Density of states near the Fermi level and formation energy of crystals of space group P-6m2, calculated values

Listed in this table are 14 crystals of space group P-6m2, together with their density of states near the Fermi level and formation energy. All values were calculated with PBE using GPAW 26.7.0.

| crystal | DOS within 0.2 eV of the Fermi level (states/eV per atom) | formation energy (eV/atom) |
|---|---|---|
| Ti6BiSb | 1.498 | -0.224 |
| AlCo2Ag | 1.129 | 0.103 |
| TiCo6W | 0.973 | -0.179 |
| CrWSb2 | 0.648 | 0.499 |
| Cr2AsP | 0.643 | -0.283 |
| W2CO | 0.506 | -0.294 |
| InCuSn2 | 0.475 | 0.052 |
| Mo2AsP | 0.458 | -0.457 |
| TiWSi2 | 0.436 | -0.274 |
| Be3TlBi2P | 0.359 | 0.147 |
| HfTaN2 | 0.334 | -1.331 |
| InAgAu2 | 0.252 | -0.027 |
| KIn2TlC2 | 0.225 | 0.807 |
| Ta2CO | 0.040 | -1.116 |

The formation energy and the density of states near the Fermi level do not appear to be related in any systematic way here.